Calculated maximum atomic spin moment and density of states near the Fermi level of manganese-doped crystals

The table lists the calculated maximum atomic spin moment and density of states near the Fermi level of 18 manganese-doped crystals. All values were obtained with r2SCAN in the unnamed plane-wave code.

| crystal | crystal structure | defect | max. spin moment of an atom (μB) | DOS within 0.4 eV of the Fermi level (states/eV per atom) |
|---|---|---|---|---|
| CuAsS | Pnma | Mn-doped, cell of 24 atoms | 4.218 | 0.13 |
| Mg2Sc6O | Fm-3m | Mn-doped, cell of 36 atoms | 4.187 | 0.94 |
| V2O3 | R-3c | Mn-doped, cell of 40 atoms | 4.040 | 0.45 |
| NiPt3 | Cu3Au type | Mn-doped, cell of 32 atoms | 3.975 | 1.11 |
| Cu3Sn | P6_3/mmc | Mn-doped, cell of 24 atoms | 3.914 | 0.28 |
| BaFeO3 | P6_3/mmc | Mn-doped, cell of 30 atoms | 3.842 | 0.17 |
| ScZrGa2Ge2 | Amm2 | Mn-doped, cell of 36 atoms | 3.753 | 0.41 |
| InNi3 | Cu3Au type | Mn-doped, cell of 32 atoms | 3.736 | 0.74 |
| Al3Cu2PtIr2 | Cmm2 | Mn-doped, cell of 32 atoms | 3.701 | 0.36 |
| TiPt3 | Cu3Au type | Mn-doped, cell of 32 atoms | 3.633 | 0.57 |
| VWN2 | Imm2 | Mn-doped, cell of 32 atoms | 3.502 | 0.40 |
| CrMo3N4 | P-6m2 | Mn-doped, cell of 32 atoms | 3.342 | 0.41 |
| ZrTiH2 | Pmmm | Mn-doped, cell of 32 atoms | 3.327 | 0.46 |
| Fe2As | P4/nmm | Mn-doped, cell of 24 atoms | 3.088 | 0.62 |
| Ti2NbAl9 | C2/m | Mn-doped, cell of 36 atoms | 3.085 | 0.33 |
| GaNi | CsCl type | Mn-doped, cell of 32 atoms | 3.015 | 0.46 |
| Co2B | I4/mcm | Mn-doped, cell of 24 atoms | 3.006 | 0.65 |
| Al3Co | P4/mmm | Mn-doped, cell of 32 atoms | 2.845 | 0.43 |

For the crystals in the table, the maximum atomic spin moment gives no clear indication of the density of states near the Fermi level. Mn-doped CuAsS and Mn-doped Mg2Sc6O have nearly the same maximum atomic spin moment (4.218 μB and 4.187 μB), but their densities of states near the Fermi level differ clearly (0.13 states/eV per atom and 0.94 states/eV per atom).